Overview of density, lattice parameter a and lattice parameter b in crystals of space group Pnnm

This table collects 11 crystals of space group Pnnm. Their density, lattice parameter a and lattice parameter b were calculated with ABINIT at the PBEsol level. No calculation was needed for the mean atomic mass, because it is set by the formula of each crystal.

| crystal | density (g/cm³) | mean atomic mass (u) | a (Å) | b (Å) |
|---|---|---|---|---|
| W2C | 17.05 | 127 | 4.6843 | 5.24 |
| IrS2 | 8.72 | 85 | 4.7841 | 5.63 |
| CoTe2 | 8.18 | 105 | 5.2817 | 6.22 |
| PtS2 | 8.14 | 86 | 5.2537 | 5.47 |
| CoSe2 | 7.27 | 72 | 4.8128 | 5.73 |
| RuP2 | 6.29 | 54 | 5.1121 | 5.88 |
| RuS2 | 6.09 | 55 | 4.5109 | 5.60 |
| GaHO2 | 5.53 | 26 | 4.2609 | 4.88 |
| SiC | 3.08 | 20 | 5.0799 | 5.55 |
| CaCl2 | 2.23 | 37 | 6.2217 | 6.45 |
| AlH3 | 1.30 | 8 | 5.4249 | 7.35 |

Looking at lattice parameter b and lattice parameter a side by side, most crystals with a larger lattice parameter b also show a larger lattice parameter a. One exception is IrS2. Its lattice parameter b is larger than that of PtS2 (5.63 Å against 5.47 Å), yet its lattice parameter a is smaller (4.7841 Å against 5.2537 Å). At the upper end of the lattice parameter a range is CaCl2, with 6.2217 Å. At the lower end is GaHO2, with 4.2609 Å.